# Results: bulk modulus, transverse speed of sound and basal-plane lattice thermal conductivity at 300 K for crystals that contain oxygen

This table holds the bulk modulus, transverse speed of sound and basal-plane lattice thermal conductivity at 300 K of 10 crystals that contain oxygen, calculated with PBEsol in VASP 6.6.1.

| crystal | structure | bulk modulus (GPa) | transverse speed of sound (km/s) | basal-plane lattice thermal conductivity at 300 K (W/(m K)) |
|---|---|---|---|---|
| CsAlC2O6 | R-3 | 63.5 | 3.021 | 4.15 |
| NbGaO4 | I-4m2 | 179.5 | 3.059 | 8.11 |
| SrSnB2O6 | R-3 | 114.0 | 3.328 | 8.18 |
| CdSnO3 | R-3 | 144.4 | 2.529 | 8.23 |
| NaBO2 | I-42d | 152.7 | 5.386 | 10.54 |
| MgSnO3 | R-3 | 151.8 | 3.751 | 13.08 |
| NbAlO4 | I-4m2 | 184.9 | 3.880 | 16.67 |
| GaCuO2 | P6_3/mmc | 167.4 | 3.146 | 19.91 |
| TeO3 | R-3c | 98.6 | 4.013 | 42.16 |
| AlBO3 | R-3c | 216.8 | 6.319 | 42.94 |

Of all entries, AlBO3 comes out with the highest basal-plane lattice thermal conductivity at 300 K (42.94 W/(m K)). The lowest basal-plane lattice thermal conductivity at 300 K is that of CsAlC2O6, at 4.15 W/(m K). Sorting by transverse speed of sound roughly sorts by basal-plane lattice thermal conductivity at 300 K too, since higher transverse speeds of sound tend to come with higher basal-plane lattice thermal conductivities at 300 K. NaBO2 and GaCuO2 go against this. NaBO2 has the higher transverse speed of sound of the two, 5.386 km/s compared with 3.146 km/s, but its basal-plane lattice thermal conductivity at 300 K, 10.54 W/(m K), is lower than the 19.91 W/(m K) of GaCuO2. I see the same break in the pattern for NbGaO4 compared with CdSnO3. NbGaO4 has a higher transverse speed of sound, 3.059 km/s to 2.529 km/s, while its basal-plane lattice thermal conductivity at 300 K (8.11 W/(m K)) is lower than that of CdSnO3 (8.23 W/(m K)).